**Work function and density of states near the Fermi level of selected films that contain titanium**

All values below are calculated results, not measurements: work function and density of states near the Fermi level of 10 films that contain titanium, obtained with PW91 using VASP. The input structures are PBEsol-relaxed.

| crystal | crystal structure | film | work function (eV) | DOS within 0.2 eV of the Fermi level (states/eV per atom) |
|---|---|---|---|---|
| TiCuRu2(110) | P4/mmm | 6.5 Å | 4.77 | 1.145 |
| TiNbSi4(010) | P2_1/m | 7.1 Å | 4.41 | 0.421 |
| TiSiGe(110) | F222 | 8.4 Å | 4.04 | 0.565 |
| TiCd(100) | P4/nmm | 8.6 Å | 3.84 | 1.073 |
| HfTiSi2(100) | Pmn2_1 | 7.4 Å | 3.80 | 0.604 |
| TiNbGe2(010) | Cmmm | 9.4 Å | 3.78 | 0.676 |
| ZrTiSi2(010) | Pmc2_1 | 15.4 Å | 3.76 | 0.633 |
| TiNiSi2(001) | Pmmn | 9.7 Å | 3.62 | 0.673 |
| MgTi(110) | CsCl type | 14.1 Å | 3.62 | 1.385 |
| Hf2TiC3(001) | Immm | 19.1 Å | 3.38 | 0.247 |

There is no discernible trend of density of states near the Fermi level with work function among these entries. The largest work function in the table belongs to TiCuRu2(110) (4.77 eV), the smallest to Hf2TiC3(001) (3.38 eV). With work function at 3.84 eV and 3.80 eV, TiCd(100) and HfTiSi2(100) are almost equal there, yet their density of states near the Fermi level differs: 1.073 states/eV per atom against 0.604 states/eV per atom.